Comparison of lattice parameter a, lattice parameter b and formation energy across crystals of space group Ama2 that contain arsenic

For 11 crystals of space group Ama2 that contain arsenic, the lattice parameter a, lattice parameter b and formation energy were calculated with r2SCAN in VASP. The results follow. Unlike the other columns, the mean atomic mass requires no calculation, only the formula.

```json
[
  {"crystal": "ZnSiAs2", "a (Å)": 7.924, "b (Å)": 7.911, "formation energy (eV/atom)": -0.2216, "mean atomic mass (u)": 61},
  {"crystal": "Zn2SiSnAs4", "a (Å)": 8.107, "b (Å)": 8.099, "formation energy (eV/atom)": -0.2096, "mean atomic mass (u)": 72},
  {"crystal": "ZnSnAs2", "a (Å)": 8.304, "b (Å)": 8.302, "formation energy (eV/atom)": -0.2421, "mean atomic mass (u)": 83},
  {"crystal": "Zn2SnPbAs4", "a (Å)": 8.355, "b (Å)": 8.370, "formation energy (eV/atom)": -0.1787, "mean atomic mass (u)": 95},
  {"crystal": "MgGeSbAs", "a (Å)": 8.750, "b (Å)": 8.669, "formation energy (eV/atom)": -0.1681, "mean atomic mass (u)": 73},
  {"crystal": "Zn2SnPbSb2As2", "a (Å)": 8.646, "b (Å)": 8.687, "formation energy (eV/atom)": -0.0972, "mean atomic mass (u)": 106},
  {"crystal": "Cd2SiSnAs4", "a (Å)": 8.515, "b (Å)": 8.503, "formation energy (eV/atom)": -0.1602, "mean atomic mass (u)": 84},
  {"crystal": "Zn2GeSnAs4", "a (Å)": 8.173, "b (Å)": 8.150, "formation energy (eV/atom)": -0.2059, "mean atomic mass (u)": 78},
  {"crystal": "MgZnSn2As4", "a (Å)": 8.422, "b (Å)": 8.420, "formation energy (eV/atom)": -0.3044, "mean atomic mass (u)": 78},
  {"crystal": "ZnBePb2As4", "a (Å)": 8.227, "b (Å)": 8.245, "formation energy (eV/atom)": -0.0993, "mean atomic mass (u)": 99},
  {"crystal": "Al2Ga2SbAs2P", "a (Å)": 8.119, "b (Å)": 8.126, "formation energy (eV/atom)": -0.4514, "mean atomic mass (u)": 62}
]
```

The largest lattice parameter b in the table belongs to Zn2SnPbSb2As2 (8.687 Å), the smallest to ZnSiAs2 (7.911 Å). The lattice parameter a and the lattice parameter b broadly increase together across the table.

The trend does not hold for MgGeSbAs against Zn2SnPbSb2As2. Although MgGeSbAs has a larger lattice parameter a, 8.750 Å compared with 8.646 Å, its lattice parameter b of 8.669 Å is smaller than the 8.687 Å of Zn2SnPbSb2As2. Averaged over the 3 crystals that contain antimony, the lattice parameter b is 8.494 Å. The remaining crystals average 8.250 Å.